Calculated minimum direct gaps of 12 crystals of space group I-4m2 (revTPSS, VASP 6.6.1). The crystal structures had been relaxed with PBE before these calculations. The mean atomic mass column comes from the formula alone.

| crystal | minimum direct gap (eV) | mean atomic mass (u) |
|---|---|---|
| KScF4 | 6.32 | 27 |
| KGaF4 | 5.56 | 31 |
| TaAlSi2O8 | 4.31 | 33 |
| SiGeO4 | 3.98 | 27 |
| TaInSi2O8 | 3.93 | 40 |
| ScTaSi2O8 | 3.89 | 34 |
| ZrGeO4 | 3.32 | 38 |
| LaTaSi2O8 | 3.16 | 42 |
| GeSnO4 | 1.71 | 43 |
| VGaO4 | 0.87 | 31 |
| Ga5As3P2 | 0.83 | 64 |
| Al3As2N | 0.29 | 41 |

Crystals with a higher mean atomic mass mostly have a smaller minimum direct gap. TaInSi2O8 is an exception: its mean atomic mass is higher than that of VGaO4 (40 u against 31 u), yet its minimum direct gap is larger (3.93 eV against 0.87 eV). The largest minimum direct gap belongs to KScF4, at 6.32 eV. The smallest minimum direct gap belongs to Al3As2N, at 0.29 eV.